## Calculated band gaps of crystals of space group Pmm2 that contain oxygen

For 7 crystals of space group Pmm2 that contain oxygen, the band gaps below were computed with PBE using Quantum ESPRESSO. Structures: relaxed with PBEsol before these calculations. Mean atomic mass comes from the formula, not from the calculations.

```
crystal     band gap (eV)  mean atomic mass (u)
NaLiCo2O4             0.0                    26
BaCaTi2O6             2.2                    37
CaZr2PbO6             3.3                    53
NaLiCdSiO4            0.5                    29
LiZr2BiO6             2.7                    49
AuMo2BiO6             0.0                    69
Rb2TaNbO6             2.0                    54
```

The mean atomic mass does not follow the band gap in any clear way here.